Calculated band gap and surface energy of films that contain phosphorus

The table covers 15 films that contain phosphorus. Its columns give the band gap and surface energy. Every value comes from a calculation with PBE in Quantum ESPRESSO 7.5.

```
crystal,crystal structure,film,band gap (eV),surface energy (J/m²)
TaNbP2(010),Cm,5.0 Å,0.0,2.7
TaNbAsP(100),Imm2,6.7 Å,0.0,2.3
MnP(001),Pnma,8.8 Å,0.0,2.0
B3PN2(010),Cm,5.3 Å,0.0,1.6
MoP2(100),C2/m,7.4 Å,0.0,1.5
ZrCoP2(100),P4/nmm,3.6 Å,0.0,1.5
BP(10-10),wurtzite,8.3 Å,0.7,1.5
RuP4(001),P-1,18.8 Å,0.4,1.4
Al2GaB3P3N3(10-10),P31m,14.3 Å,1.3,1.2
Ga5AsP4(100),Imm2,7.9 Å,1.3,0.7
Ca4AsPI2(010),C2/m,8.7 Å,1.4,0.6
LiZnP(110),half-Heusler,18.3 Å,1.2,0.6
Al2In3As2P3(11-20),R3m,8.3 Å,1.4,0.6
Li2ZnCdP2(11-20),R3m,8.4 Å,1.1,0.5
In5As4P(11-20),R3m,4.3 Å,1.6,0.4
```

Where the band gap is larger, the surface energy is mostly lower. Al2GaB3P3N3(10-10) and Li2ZnCdP2(11-20) break the tendency. With 1.3 eV, the band gap of Al2GaB3P3N3(10-10) is larger than the 1.1 eV of Li2ZnCdP2(11-20). Its surface energy, 1.2 J/m², is higher than the 0.5 J/m² of Li2ZnCdP2(11-20). The surface energy is highest for TaNbP2(010) and lowest for In5As4P(11-20). The values are 2.7 J/m² and 0.4 J/m².